The 7 crystals of four elements in the table below were calculated with PBEsol in VASP, and for each we give the elastic constant C12 and mean nearest-neighbour distance.

| crystal | structure | C12 (GPa) | mean nearest-neighbour distance (Å) |
|---|---|---|---|
| Be4CdSe3S2 | I-4m2 | 29 | 2.213 |
| GaBiSeO6 | P312 | 132 | 1.900 |
| Nb2Cr2CN | P4mm | 230 | 2.041 |
| Y2ScAlN4 | R-3m | 127 | 2.257 |
| LaScIn2O6 | P-6m2 | 171 | 2.168 |
| Cs2ScAgCl6 | P4/mmm | 19 | 2.686 |
| Zn3Cd3Se5S | P3m1 | 46 | 2.489 |

Crystals with a higher elastic constant C12 tend to have a smaller mean nearest-neighbour distance, though not necessarily without exceptions. Compare Nb2Cr2CN and GaBiSeO6. Nb2Cr2CN has the higher elastic constant C12, 230 GPa against 132 GPa, yet the mean nearest-neighbour distance of Nb2Cr2CN, at 2.041 Å, is larger than the 1.900 Å of GaBiSeO6. The mean nearest-neighbour distance is largest for Cs2ScAgCl6 (2.686 Å) and smallest for GaBiSeO6 (1.900 Å).

These results say nothing about whether every crystal here can be made. Some are known only from calculations.